Calculated mean nearest-neighbour distance, band gap and formation energy for crystals that contain magnesium

Below are calculated values of the mean nearest-neighbour distance, band gap and formation energy for 13 crystals that contain magnesium. The method throughout was PBE, run in VASP 6.6.1.

```
crystal             mean nearest-neighbour distance (Å)  band gap (eV)  formation energy (eV/atom)
Mg10TlCd (C2)                                    3.1398          0.000                       -0.03
MgSc2Si2 (P4mm)                                  2.6056          0.000                       -0.04
LaMg2 (Immm)                                     3.2464          0.000                       -0.07
Mg2BeCd2Te5 (R3m)                                2.7199          1.342                       -0.55
Mg2Zn3Te4S (Cm)                                  2.5806          1.490                       -0.69
MgZn4Cd3Se8 (P3m1)                               2.5300          0.881                       -0.72
Mg2TiGeSe6 (R3)                                  2.5728          0.000                       -0.78
MgZn5S6 (P3m1)                                   2.3639          2.112                       -0.90
MgCu2O3 (Cmc2_1)                                 1.9680          0.000                       -1.12
Mg2Cd3O5 (C2/m)                                  2.1854          0.393                       -1.63
MgZn5O6 (R3)                                     1.9959          1.119                       -1.65
Mg3ZnCdO5 (Cm)                                   2.0107          1.562                       -2.06
MgPb2F6 (P-3m1)                                  2.2975          4.566                       -2.66
```

By and large, the mean nearest-neighbour distance rises with the formation energy. Crystals whose formation energy is higher tend to have a mean nearest-neighbour distance that is larger. It does not hold for MgCu2O3 against MgPb2F6: formation energy -1.12 eV/atom against -2.66 eV/atom, but mean nearest-neighbour distance 1.9680 Å against 2.2975 Å, so the mean nearest-neighbour distance of MgCu2O3 is smaller. The mean nearest-neighbour distance is largest for LaMg2 (3.2464 Å) and smallest for MgCu2O3 (1.9680 Å).